**Calculated band gap, effective electron mass, formation energy and effective hole mass of crystals of space group I-42m**

Below are the band gap, effective electron mass, formation energy and effective hole mass of 18 crystals of space group I-42m. The values come from PBEsol calculations done in VASP 6.6.1, not from measurement.

```
crystal     band gap (eV)  electron mass (mₑ)  formation energy (eV/atom)  hole mass (mₑ)
AlGaTl2Se4          0.311                0.29                       -0.62             0.5
In4AsP3             0.319                0.03                       -0.20             0.1
Zn2InAgSe4          0.400                0.05                       -0.51             0.1
GaCd2AgTe4          0.444                0.05                       -0.30             0.1
InB3P4              0.519                0.28                       -0.09             0.3
NaInCd2Se4          0.897                0.11                       -0.65             0.3
Al4GeSb2Te          0.915                0.19                       -0.13             0.2
Hf3SnS8             0.977                0.54                       -1.16             0.5
Mg2AlCuSe4          1.380                0.15                       -0.89             0.6
Mg2InAgS4           1.631                0.20                       -0.92             0.5
LuScIn2O6           1.665                0.35                       -2.15             0.8
HfSn3O8             1.767                0.22                       -2.14             2.2
Mg2AlCuS4           2.072                0.23                       -1.11             1.1
Na2SrGeS4           2.465                0.51                       -1.16             1.2
Zr2GeSnO8           2.482                0.43                       -2.62             2.0
K2CaSiO4            3.365                0.49                       -2.39             2.5
BaCaHf2O6           4.077                0.95                       -3.46             1.2
CaLi2GeO4           4.215                0.47                       -2.35             2.3
```

At the top of the range in effective electron mass sits BaCaHf2O6 with 0.95 mₑ, and at the bottom In4AsP3 with 0.03 mₑ. In most cases, the crystal with the higher formation energy has the smaller effective electron mass. Compare InB3P4 and NaInCd2Se4: InB3P4 has a higher formation energy, -0.09 eV/atom against -0.65 eV/atom, and still its effective electron mass of 0.28 mₑ is larger than the 0.11 mₑ of NaInCd2Se4. A further exception is Hf3SnS8 compared with Zr2GeSnO8. The formation energy of Hf3SnS8 is higher (-1.16 eV/atom versus -2.62 eV/atom), while its effective electron mass is larger (0.54 mₑ versus 0.43 mₑ). Splitting the table helps here: 3 crystals contain calcium, with a mean effective electron mass of 0.64 mₑ, while the other crystals average 0.24 mₑ.